Crystals of three elements: maximum atomic spin moment, degree of spin polarisation near the Fermi level and Fermi velocity

Below are maximum atomic spin moment, degree of spin polarisation near the Fermi level and Fermi velocity of 7 crystals of three elements. All values were calculated with r2SCAN+rVV10 in VASP. All structures had been relaxed with PBE before these calculations.

\begin{tabular}{lrrr}
\hline
crystal & max. spin moment of an atom (μB) & degree of spin polarisation (\%) & mean Fermi velocity (×10⁵ m/s) \\
\hline
MnCrSb2 (P-3m1) & 3.7 & 25 & 5.71 \\
Fe2PdPt (I4/mmm) & 3.3 & 58 & 4.68 \\
MnFePt2 (I-4m2) & 3.9 & 41 & 4.46 \\
FeNi2Pt (R-3m) & 3.1 & 69 & 3.43 \\
Co2NiRh (Pmm2) & 2.0 & 57 & 3.27 \\
Fe2BiP (P-6m2) & 2.3 & 41 & 3.18 \\
Co2NiRu (Pmm2) & 2.0 & 27 & 2.77 \\
\hline
\end{tabular}

On the whole, Fermi velocity follows maximum atomic spin moment: the larger the maximum atomic spin moment, the higher the Fermi velocity, with exceptions. Compare MnFePt2 and MnCrSb2. MnFePt2 has a larger maximum atomic spin moment (3.9 μB vs 3.7 μB), but its Fermi velocity is lower: 4.46 ×10⁵ m/s vs 5.71 ×10⁵ m/s. Maximum atomic spin moment averages 3.4 μB over the 3 crystals that contain platinum and 2.5 μB over the remaining ones.